# Overview of defect formation energy, maximum shift of a host atom and outward shift of the neighbours in point defects in crystals that contain platinum

The table below lists the defect formation energy, maximum shift of a host atom and outward shift of the neighbours of 9 point defects in crystals that contain platinum, all calculated with rev-vdW-DF2 in VASP 6.6.1.

| crystal | crystal structure | defect | defect formation energy (eV) | max. shift of a host atom (Å) | mean outward shift of neighbours (Å) |
|---|---|---|---|---|---|
| PtSnSe4 | P2/m | Se vacancy (next to 1 Pt and 2 Sn), cell of 23 atoms | 1.6 | 0.815 | 0.06 |
| NiPtTe2 | R3m | Pt vacancy, +1.5% biaxial strain in the (0001) plane, cell of 27 atoms | 1.3 | 0.715 | −0.55 |
| PtGeSb2Te5 | P3m1 | Ge vacancy, cell of 35 atoms | −0.4 | 0.396 | −0.04 |
| PtSnTe4 | P2/m | Pt-on-Sn antisite, cell of 24 atoms | −0.5 | 0.264 | −0.25 |
| PtSnSe2S2 | P2/m | Se vacancy, cell of 23 atoms | 1.9 | 0.235 | 0.07 |
| PtSe2 | CdI2 type | Se-on-Pt antisite, cell of 27 atoms | 2.2 | 0.139 | 0.14 |
| Pt2SnSe6 | P-3m1 | Se vacancy (site 1 of 3), cell of 35 atoms | 1.9 | 0.129 | 0.03 |
| HfPtSe2S2 | Pm | S vacancy (next to 1 Hf and 2 Pt), cell of 23 atoms | 1.8 | 0.123 | 0.03 |
| PtSeS | P-3m1 | Se vacancy, cell of 23 atoms | 1.9 | 0.052 | −0.01 |

The defect formation energy and the outward shift of the neighbours go roughly together in this table, in that a higher defect formation energy usually comes with a larger outward shift of the neighbours. This does not hold for the Se vacancy in PtSeS and the Se vacancy in PtSnSe4. The defect formation energy of the Se vacancy in PtSeS is higher (1.9 eV against 1.6 eV), but its outward shift of the neighbours of −0.01 Å is smaller than the 0.06 Å of the Se vacancy in PtSnSe4.

Taking only the 6 crystals that contain selenium, the mean outward shift of the neighbours is 0.05 Å. For the others it is −0.28 Å. The outward shift of the neighbours is largest for the Se-on-Pt antisite in PtSe2 and smallest for the Pt vacancy in NiPtTe2, at 0.14 Å and −0.55 Å respectively.